Crystals of space group C2/m and their band gap and effective hole mass

For 6 crystals of space group C2/m we compute the band gap and effective hole mass with mBJ, using VASP, and collect the results in the table below. The geometries rest on LDA, with which we relax each crystal before the calculations reported here.

```
crystal     band gap (eV)  hole mass (mₑ)
Sc3Al2InN6          2.240            0.65
SiGeSn2O8           3.361            1.73
Hf2SiGeO8           3.552            2.03
Zr2SiGeO8           2.803            2.08
Li2MnO3             3.647            2.89
SiGePb2O8           1.162            3.42
```

For the effective hole mass, SiGePb2O8 marks the upper end of the table at 3.42 mₑ, and Sc3Al2InN6 marks the lower end at 0.65 mₑ. We find no clear connection between the band gap and the effective hole mass of these crystals.